Calculated formation energy and lattice parameter a for crystals of space group P-4m2 that contain antimony

For 6 crystals of space group P-4m2 that contain antimony, we calculated the formation energy and lattice parameter a with PBE+D3(BJ), using GPAW, and collect the results here. No calculation is needed for the mean atomic mass, which the formula fixes.

<table>
<tr><th>crystal</th><th>mean atomic mass (u)</th><th>formation energy (eV/atom)</th><th>a (Å)</th></tr>
<tr><td>Al2SbP</td><td>52</td><td>-0.2666</td><td>4.092</td></tr>
<tr><td>Ga2SbP</td><td>73</td><td>-0.1886</td><td>4.104</td></tr>
<tr><td>Al2SbAs</td><td>63</td><td>-0.2195</td><td>4.178</td></tr>
<tr><td>Al3InSb2As2</td><td>74</td><td>-0.1749</td><td>4.254</td></tr>
<tr><td>In2SbP</td><td>96</td><td>-0.0831</td><td>4.381</td></tr>
<tr><td>AlGaIn2Sb4</td><td>102</td><td>-0.0646</td><td>4.476</td></tr>
</table>

Looking across the table, formation energy and lattice parameter a mostly move together, a higher formation energy usually meaning a larger lattice parameter a. Despite a formation energy of -0.1886 eV/atom, higher than the -0.2195 eV/atom of Al2SbAs, Ga2SbP has a lattice parameter a of 4.104 Å, which is smaller than the 4.178 Å of Al2SbAs. In the series Al2SbP 4.092 Å, Ga2SbP 4.104 Å, In2SbP 4.381 Å, each step down the group brings a rise in lattice parameter a. For the 3 crystals that contain indium, the mean lattice parameter a is 4.370 Å, compared with 4.125 Å for all other entries.